Band gap and bulk modulus across crystals of space group Cm

For 12 crystals of space group Cm, PBEsol calculations in the unnamed plane-wave code yield the band gap and bulk modulus shown in the table.

| crystal | band gap (eV) | bulk modulus (GPa) |
|---|---|---|
| Na4Mg4Sb3P | 0.4 | 21 |
| GaInSb2 | 0.0 | 47 |
| Cd3Hg3Te3SeS2 | 0.0 | 47 |
| Ga3Sn | 0.0 | 53 |
| Mg2CdHg3S6 | 0.5 | 59 |
| Cu4SiGeTe6 | 0.0 | 60 |
| Ga3InAs4 | 0.0 | 62 |
| Al6SbAsP4 | 1.0 | 77 |
| Al2B4Sb2As3P | 0.4 | 99 |
| Sc2Zn2GaInO8 | 1.8 | 159 |
| Ga5InN6 | 1.2 | 177 |
| Sc2AlInN4 | 1.3 | 208 |

The bulk modulus and the band gap mostly increase together across the table. Cu4SiGeTe6 and Na4Mg4Sb3P go the other way. Cu4SiGeTe6 has the higher bulk modulus, 60 GPa against 21 GPa, and still its band gap is smaller, 0.0 eV against 0.4 eV. For the 5 crystals that contain indium, the bulk modulus averages 131 GPa. The rest average 59 GPa.